For 8 point defects in crystals that contain zinc I computed the gap between filled and empty levels and change in volume per atom using r2SCAN as implemented in the unnamed code. The values are collected below.

```
crystal        crystal structure                      defect  gap between filled and empty levels (eV)  change in volume (%)
Mg2ZnCd2S5                  Imm2  Cl-doped, cell of 30 atoms                                      0.00                   2.0
ZnSe                 zinc blende  Hg-doped, cell of 54 atoms                                      1.71                   1.0
Mg2ZnCdO4                     Cm  In-doped, cell of 32 atoms                                      0.00                   1.2
ZnS                  zinc blende  Mn-doped, cell of 32 atoms                                      2.44                   0.7
Mg2Zn3O5                    R-3m                    16.7% Cu                                      1.10                   0.1
Zn2Sn2SbAs3                   C2  Hg-doped, cell of 32 atoms                                      0.04                   1.6
Mg2ZnCd2HgTe6                 C2                      25% In                                      0.00                   1.5
ZnAl2Se4                     I-4                      10% Ge                                      0.30                   1.0
```

The 3 crystals that contain cadmium have a mean gap between filled and empty levels of 0.00 eV, the others one of 1.12 eV. There is a tendency for the gap between filled and empty levels to be smaller in crystals whose change in volume per atom is larger, but it does not hold for every pair. An exception I find is Hg-doped Zn2Sn2SbAs3, whose change in volume per atom (1.6 %) is larger than that of In-doped Mg2ZnCdO4 (1.2 %) while its gap between filled and empty levels (0.04 eV) is larger than that of In-doped Mg2ZnCdO4 (0.00 eV).